## Point defects in crystals that contain rubidium and their calculated gap between filled and empty levels and defect formation energy

Listed below are the calculated gap between filled and empty levels and defect formation energy of 10 point defects in crystals that contain rubidium. The calculations were done with r2SCAN in GPAW.

| crystal | crystal structure | defect | gap between filled and empty levels (eV) | defect formation energy (eV) |
|---|---|---|---|---|
| CsRbH2 | P4/mmm | Rb-on-Cs antisite, cell of 32 atoms | 2.850 | 0.06 |
| Rb3NbO8 | I-42m | Rb interstitial, cell of 25 atoms | 1.907 | 0.37 |
| RbZn4As3 | P4/mmm | As-on-Zn antisite, cell of 32 atoms | 0.000 | 2.20 |
| RbNaF2 | R-3m | Na interstitial, cell of 29 atoms | 0.000 | 2.79 |
| RbNiCl3 | P6_3/mmc | Ni vacancy, cell of 29 atoms | 0.000 | 3.75 |
| Rb3TaO8 | I-42m | Rb vacancy (8-fold site), cell of 23 atoms | 0.000 | 4.35 |
| RbCdF3 | cubic perovskite | F vacancy, cell of 39 atoms | 0.313 | 5.41 |
| CsRbPdCl6 | F-43m | Rb vacancy, cell of 35 atoms | 0.000 | 6.11 |
| Cs3RbF4 | Pm-3m | F vacancy (next to 4 Cs and 2 Rb), cell of 31 atoms | 0.577 | 6.24 |
| RbNbO3 | Amm2 | Nb vacancy, cell of 29 atoms | 1.575 | 13.40 |

No clear trend links the gap between filled and empty levels to the defect formation energy in this table.

Each defect is neutral, and its energy is computed for atoms exchanged with the pure elements.